The table below lists the maximum atomic spin moment and gap between filled and empty levels of 10 nitrogen vacancies in crystals that contain nitrogen, all calculated with PBEsol in VASP 6.6.1.

| crystal | crystal structure | defect | max. spin moment of an atom (μB) | gap between filled and empty levels (eV) |
|---|---|---|---|---|
| AlN | – | N vacancy, sheet, cell of 31 atoms | 0.030 | 0.164 |
| AlBN2 | R3m | N vacancy (next to 1 Al and 3 B), cell of 27 atoms | 0.072 | 0.000 |
| Al2B3N5 | C2 | N vacancy (site 1 of 3), cell of 29 atoms | 0.166 | 0.155 |
| Al2GaN3 | Cmc2_1 | N vacancy (site 2 of 3), cell of 47 atoms | 0.168 | 0.233 |
| Al2GaB3N6 | Cm | N vacancy (next to 2 Al and 2 B), cell of 35 atoms | 0.181 | 0.233 |
| SiGe5N8 | Pm | N vacancy (site 2 of 8), cell of 27 atoms | 0.189 | 0.117 |
| AlGaB4N6 | Pm | N vacancy (site 3 of 6), cell of 23 atoms | 0.256 | 0.000 |
| Ge2SiN4 | Pm | N vacancy (site 2 of 8), cell of 41 atoms | 0.264 | 0.414 |
| TaNbAl2N4O2 | P1 | N vacancy (site 1 of 4), cell of 29 atoms | 0.272 | 0.197 |
| Hf3Si3N8 | C2 | N vacancy (site 4 of 4), cell of 27 atoms | 0.302 | 0.000 |

The gap between filled and empty levels does not follow the maximum atomic spin moment in any evident way here.